The table lists the distance to the site's neighbours and density of states near the Fermi level of 6 point defects in crystals that contain fluorine. All values were calculated with PBEsol in Quantum ESPRESSO 7.5.

\begin{tabular}{lrrrr}
\hline
crystal & crystal structure & defect & mean distance to neighbours (Å) & DOS within 0.4 eV of the Fermi level (states/eV per atom) \\
\hline
CsAgF3 & I4/mcm & 16.7\% O & 1.9920 & 0.61 \\
NbSF2 & P4/mmm & Ta-doped, cell of 32 atoms & 1.9948 & 0.45 \\
KNb4O5F & P4/mmm & C-doped, cell of 33 atoms & 2.0520 & 0.33 \\
RbWN2F & P4/mmm & 25\% C & 2.0786 & 0.31 \\
KCuF3 & cubic perovskite & 14.3\% Au & 2.1853 & 0.31 \\
RbAgF3 & I4/mcm & K-doped, cell of 30 atoms & 3.0474 & 0.27 \\
\hline
\end{tabular}

In the table, the distance to the site's neighbours ranges from 1.9920 Å for CsAgF3 with 16.7% O to 3.0474 Å for K-doped RbAgF3. So K-doped RbAgF3 has the largest distance to the site's neighbours and CsAgF3 with 16.7% O the smallest distance to the site's neighbours. There is a trend in the table. Crystals with a larger distance to the site's neighbours tend to have a lower density of states near the Fermi level. CsAgF3 with 16.7% O and Ta-doped NbSF2 have almost the same distance to the site's neighbours, 1.9920 Å and 1.9948 Å. But their density of states near the Fermi level is clearly different: 0.61 states/eV per atom for CsAgF3 with 16.7% O and 0.45 states/eV per atom for Ta-doped NbSF2.